# Computed maximum gap near the Fermi level and maximum atomic spin moment for point defects in crystals that contain oxygen

All values below are calculated results, not measurements: maximum gap near the Fermi level and maximum atomic spin moment of 8 point defects in crystals that contain oxygen, obtained with OFR2 using VASP. Before these calculations, all crystal structures were relaxed with r2SCAN.

| crystal | crystal structure | defect | max. gap near the Fermi level (eV) | max. spin moment of an atom (μB) |
|---|---|---|---|---|
| LaNbO4 | I4_1/a | Hf-doped, cell of 48 atoms | 4.07 | 0.10 |
| ScTaO4 | P2/c | 25% Hf | 4.06 | 0.12 |
| YVO4 | I4_1/amd | Ge-doped, cell of 36 atoms | 2.94 | 0.16 |
| KBi2SbO6 | R3 | K vacancy, cell of 39 atoms | 2.20 | 0.17 |
| SrTiO3 | I4/mcm | Mn-doped, cell of 40 atoms | 1.64 | 2.61 |
| LiLa2FeO6 | R-3 | Ba-doped, cell of 40 atoms | 0.73 | 2.29 |
| PbTiO3 | P4mm | C-doped, cell of 30 atoms | 0.47 | 0.69 |
| ZnSnO3 | R3c | Ag-doped, cell of 40 atoms | 0.41 | 0.39 |

Crystals with a larger maximum gap near the Fermi level tend to have a smaller maximum atomic spin moment, though not without exceptions. The tendency breaks for Mn-doped SrTiO3 and Ag-doped ZnSnO3. Although the maximum gap near the Fermi level of Mn-doped SrTiO3 (1.64 eV) is larger than that of Ag-doped ZnSnO3 (0.41 eV), the maximum atomic spin moment of Mn-doped SrTiO3 (2.61 μB) is larger than that of Ag-doped ZnSnO3 (0.39 μB). Of all entries, Mn-doped SrTiO3 has the largest maximum atomic spin moment, at 2.61 μB. Hf-doped LaNbO4 has the smallest, at 0.10 μB.